For 6 films that contain oxygen I computed the mean nearest-neighbour distance and surface energy using MACE-MPA-0 as implemented in MACE 0.3.16. The values are collected below.

| crystal | crystal structure | film | mean nearest-neighbour distance (Å) | surface energy (J/m²) |
|---|---|---|---|---|
| TiOF(0001) | R-3m | 5.8 Å | 2.075 | -0.2 |
| YTaO4(010) | P2/c | 16.3 Å | 1.980 | 0.6 |
| HfGeO4(101) | I4_1/a | 8.8 Å | 1.835 | 1.4 |
| RhO2(110) | rutile | 12.7 Å | 1.966 | 0.8 |
| ScAlO3(11-20) | R-3 | 7.6 Å | 1.899 | 1.4 |
| Si2N2O(110) | Cmc2_1 | 9.3 Å | 1.661 | 1.8 |

The largest mean nearest-neighbour distance here belongs to TiOF(0001), at 2.075 Å. At the other end is Si2N2O(110), with 1.661 Å. As a rule, a higher surface energy goes with a smaller mean nearest-neighbour distance in this table.